### Status of the density and lattice parameter a calculations for crystals with the half-Heusler structure

The table below lists the density and lattice parameter a I have calculated so far for 8 crystals with the half-Heusler structure, using PET-OMat-S in UPET.

```
crystal  density (g/cm³)   a (Å)
AlCoNi              5.87  5.4703
LiAlSi              1.97  5.9362
NaAlSi              2.08  6.2908
LuNiBi             11.22  6.3988
LiMgCd              3.44  6.5246
PbClF               6.02  6.6103
KAlSi               2.02  6.7636
LiSnBi              5.72  7.2993
```

I see no clear relation between density and lattice parameter a in this table. Replacing one element by the members below it in its group raises the lattice parameter a at every step: LiAlSi 5.9362 Å, NaAlSi 6.2908 Å, KAlSi 6.7636 Å. Among these results, AlCoNi has the smallest lattice parameter a (5.4703 Å) and LiSnBi the largest lattice parameter a (7.2993 Å). Averaged over the 4 crystals that contain aluminium, the lattice parameter a is 6.1152 Å. For the rest it is 6.7082 Å.